The band gap and effective electron mass shown here for 6 crystals of four elements come from PW91 calculations run in GPAW. Relaxation of the structures had been done with PBE in advance. The mean atomic mass is not a calculated result but follows from the formula.

```
crystal,band gap (eV),electron mass (mₑ),mean atomic mass (u)
MgZn2Hg3S6 (P3m1),0.309,0.1,79.10
Y2ScInN4 (I-4m2),0.870,0.3,49.20
Li16Sb2N8O (R-3),2.405,0.4,17.87
NaHf2BiO6 (P4mm),2.775,1.0,68.49
InTl2SbS4 (P-42m),0.953,0.4,96.70
Li3SbAs2O6 (C2/m),0.584,0.4,32.37
```

As a rule, a larger band gap goes with a larger effective electron mass in this table, though not in every case. Compared with Li3SbAs2O6, Y2ScInN4 has the larger band gap (0.870 eV against 0.584 eV), yet its effective electron mass, at 0.3 mₑ against 0.4 mₑ, is smaller.

Band gap ranges from 0.309 eV for MgZn2Hg3S6 to 2.775 eV for NaHf2BiO6. A mean band gap of 1.921 eV is found for the 3 crystals that contain oxygen, against 0.711 eV for the others.